The table below gives the elastic constant C11 and lattice parameter a of 7 crystals of space group Im-3. All values come from PET-OMAD-S calculations carried out in UPET 0.3.1.

\begin{tabular}{lrr}
\hline
crystal & C11 (GPa) & a (Å) \\
\hline
NbAl12 & 146.1 & 7.60 \\
SrOs4Sb12 & 173.1 & 9.33 \\
RhSb3 & 176.6 & 9.25 \\
YOs4Sb12 & 186.7 & 9.30 \\
CoSb3 & 194.4 & 8.99 \\
IrSb3 & 201.9 & 9.28 \\
LaRu4As12 & 233.3 & 8.50 \\
\hline
\end{tabular}

The elastic constant C11 spans a range from 146.1 GPa for NbAl12 to 233.3 GPa for LaRu4As12. In this table the elastic constant C11 and the lattice parameter a show no clear relation. The series CoSb3 194.4 GPa, RhSb3 176.6 GPa, IrSb3 201.9 GPa changes only one element, moving down its group, but the elastic constant C11 follows no single direction.